The workflow computed volume per atom and density for 21 crystals of the Cu3Au type. It used r2SCAN as the method and the unnamed code as the program. The results are collected in the following table. The chemical formula alone gives the mean atomic mass. It is listed for reference, not as a calculated result.

| crystal | mean atomic mass (u) | volume per atom (Å³) | density (g/cm³) |
|---|---|---|---|
| KBr3 | 70 | 29.7 | 3.90 |
| InSb3 | 120 | 27.5 | 7.25 |
| LaIn3 | 121 | 27.2 | 7.38 |
| ZrSb3 | 114 | 25.1 | 7.54 |
| TeSe3 | 91 | 22.2 | 6.81 |
| Sc3F | 38 | 22.1 | 2.88 |
| CoSn3 | 104 | 21.4 | 8.07 |
| Ga3Se | 72 | 20.9 | 5.72 |
| Ge3S | 62 | 19.0 | 5.46 |
| Pt3Pb | 198 | 17.1 | 19.18 |
| ScAl3 | 31 | 17.1 | 3.07 |
| CuAu3 | 164 | 16.1 | 16.85 |
| Ti3Se | 56 | 15.7 | 5.89 |
| Al3Cu | 36 | 14.7 | 4.08 |
| Al3Ir | 68 | 14.2 | 7.97 |
| TiRh3 | 89 | 14.0 | 10.61 |
| TiSi3 | 33 | 13.8 | 3.98 |
| CoRu3 | 91 | 12.7 | 11.83 |
| Ni3Ge | 62 | 11.0 | 9.36 |
| FeNi3 | 58 | 10.8 | 8.87 |
| TiO3 | 24 | 8.1 | 4.94 |

The density ranges from 2.88 g/cm³ for Sc3F to 19.18 g/cm³ for Pt3Pb. Sorting by mean atomic mass gives a rough picture of the density. Crystals with a higher mean atomic mass mostly also have a higher density. InSb3 and Ni3Ge are an example of an exception. Although the mean atomic mass of InSb3 is higher, at 120 u against 62 u, its density is lower, at 7.25 g/cm³ against 9.36 g/cm³. Although the atoms of InSb3 are heavier than those of Ni3Ge, InSb3 has the lower density. This follows from the larger room its atoms occupy, with a volume per atom of 27.5 Å³ against 11.0 Å³.